This table holds 16 elemental crystals. Each row gives the density of states near the Fermi level and Fermi velocity, calculated with SCAN in GPAW. Before these calculations we relax all structures with PBE.

| crystal | structure | DOS within 0.2 eV of the Fermi level (states/eV per atom) | mean Fermi velocity (×10⁵ m/s) |
|---|---|---|---|
| Ti | hcp | 0.93 | 3.109 |
| Ni | fcc | 1.14 | 3.741 |
| Fe | bcc | 0.91 | 3.933 |
| Rh | fcc | 1.26 | 6.268 |
| Ru | fcc | 1.05 | 6.902 |
| Mo | bcc | 0.55 | 8.318 |
| Li | hcp | 0.46 | 8.407 |
| W | bcc | 0.40 | 8.775 |
| K | bcc | 0.70 | 8.850 |
| Cu | hcp | 0.32 | 10.065 |
| Cd | hcp | 0.30 | 11.650 |
| Ag | hcp | 0.28 | 13.640 |
| Au | bcc | 0.28 | 14.294 |
| Ag | fcc | 0.26 | 14.486 |
| In | bcc | 0.45 | 15.221 |
| Al | hcp | 0.40 | 15.615 |

The table shows a trend. The density of states near the Fermi level is usually lower in crystals whose Fermi velocity is higher. An exception is In against Cd: In has the higher Fermi velocity of the two (15.221 ×10⁵ m/s against 11.650 ×10⁵ m/s), yet its density of states near the Fermi level of 0.45 states/eV per atom is higher than that of Cd (0.30 states/eV per atom).

Al and Ag (hcp) give one more counterexample. Here Al has the higher Fermi velocity: 15.615 ×10⁵ m/s versus 13.640 ×10⁵ m/s. But the density of states near the Fermi level of Al is 0.40 states/eV per atom, and that value is higher than the 0.28 states/eV per atom of Ag (hcp). At the top of the Fermi velocity scale stands Al, with 15.615 ×10⁵ m/s. At the bottom stands Ti, with 3.109 ×10⁵ m/s.